**Sheets that contain tantalum: mean nearest-neighbour distance and density of states near the Fermi level**

This brief covers 8 sheets that contain tantalum. The mean nearest-neighbour distance and density of states near the Fermi level in the table come from my LDA calculations in the unnamed code.

```
crystal	form	mean nearest-neighbour distance (Å)	DOS within 0.2 eV of the Fermi level (states/eV per atom)
Ta3CrSe8	single layer	2.494	0.32
TaSeS	single layer	2.482	0.80
Ta3MoSe8	single layer	2.516	0.23
TiTa3Se8	single layer	2.523	0.43
Ta3VSe8	single layer	2.506	0.45
Ta3NbSe8	single layer	2.533	0.41
TaAsCl	2 layers	2.548	0.51
TaSnS4	single layer	2.463	0.39
```

TaSeS has the highest density of states near the Fermi level here (0.80 states/eV per atom), while Ta3MoSe8 has the lowest (0.23 states/eV per atom). Across this table, knowing the mean nearest-neighbour distance says little about the density of states near the Fermi level.